## The electron affinity, ionisation energy and band gap of films with (11-20) faces

Calculations with AM05 in SIESTA 5.4.2 supplied the electron affinity, ionisation energy and band gap for the 10 films with (11-20) faces listed here. All structures entered the calculations already relaxed, the relaxation having been done with PBEsol.

| crystal | crystal structure | film | electron affinity (eV) | ionisation energy (eV) | band gap (eV) |
|---|---|---|---|---|---|
| GaInSbAs(11-20) | P3m1 | 6.4 Å | 4.3 | 4.76 | 0.416 |
| SrZn2Sb2(11-20) | P-3m1 | 6.7 Å | 2.9 | 3.53 | 0.602 |
| SnGeSiC(11-20) | P3m1 | 3.7 Å | 3.9 | 4.66 | 0.751 |
| SiGeSn2(11-20) | R3m | 8.5 Å, H-capped | 3.5 | 4.34 | 0.820 |
| AlGa2In2As5(11-20) | R3m | 8.3 Å | 3.8 | 4.92 | 1.155 |
| CdSnO3(11-20) | R-3 | 5.5 Å | 5.2 | 6.58 | 1.414 |
| In2AsN(11-20) | P3m1 | 3.9 Å | 3.4 | 4.96 | 1.567 |
| ZnCdSe2(11-20) | R3m | 8.3 Å | 3.9 | 5.78 | 1.874 |
| Cd2Hg2Te3Se(11-20) | P3m1 | 4.5 Å | 3.2 | 5.38 | 2.154 |
| K5Br2Cl3(11-20) | R-3m | 6.8 Å | 0.7 | 5.16 | 4.410 |

The spread in band gap is bounded by GaInSbAs(11-20), at 0.416 eV, and K5Br2Cl3(11-20), at 4.410 eV. Crystals with a larger band gap tend, on the whole, to have a higher ionisation energy as well. One departure from the rule concerns K5Br2Cl3(11-20) and CdSnO3(11-20). Although K5Br2Cl3(11-20) has the larger band gap (4.410 eV, compared with 1.414 eV), its ionisation energy of 5.16 eV is lower than the 6.58 eV of CdSnO3(11-20).